Comparing sheets that contain selenium by band gap and energy above the bulk

Here we look at 17 sheets that contain selenium. For each one, the table gives the band gap and energy above the bulk as calculated with r2SCAN+D3(BJ) using GPAW 26.7.0.

| crystal | form | band gap (eV) | energy above the bulk (J/m²) |
|---|---|---|---|
| Zn3SiSe | 3 layers | 0.000 | 0.42 |
| Nb2PdSe3S3 | single layer | 0.000 | 0.44 |
| Al8Te2Se3S3 | 2 layers | 1.627 | 0.24 |
| BiSb3Te3Se3 | single layer | 0.776 | 0.32 |
| PtSn2Se5S | single layer | 1.775 | 0.30 |
| GaInTeSe | single layer | 2.166 | 0.26 |
| Sn2SeS3 | 3 layers | 1.222 | 0.30 |
| TiSeS | 2 layers | 0.000 | 0.43 |
| ZrHfSe2S2 | single layer | 1.071 | 0.33 |
| NbSbSe4 | 2 layers | 0.000 | 0.31 |
| Sb2Te2Se | 2 layers | 0.596 | 0.31 |
| NbW3SeS7 | 2 layers | 0.000 | 0.50 |
| HfSnSe4 | 2 layers | 0.000 | 0.31 |
| NbSe2 | 3 layers | 0.000 | 0.48 |
| Ga4In2Se3S3 | single layer | 2.329 | 0.26 |
| Sn2TeSe2S | single layer | 0.274 | 0.28 |
| Pt4SeS7 | single layer | 1.917 | 0.42 |

- Splitting the table into two groups helps. Those that contain niobium, 4 crystals in all, average 0.000 eV in band gap, compared with 1.058 eV for the rest.
- As a general pattern, the energy above the bulk tends to be lower where the band gap is larger. Some crystals may not follow it.
- Not every pair follows it. Compare Pt4SeS7 and Sn2TeSe2S: the band gap of Pt4SeS7 is 1.917 eV, that of Sn2TeSe2S is 0.274 eV, but for the energy above the bulk we find 0.42 J/m² for Pt4SeS7 and 0.28 J/m² for Sn2TeSe2S, so the energy above the bulk of Pt4SeS7 is higher.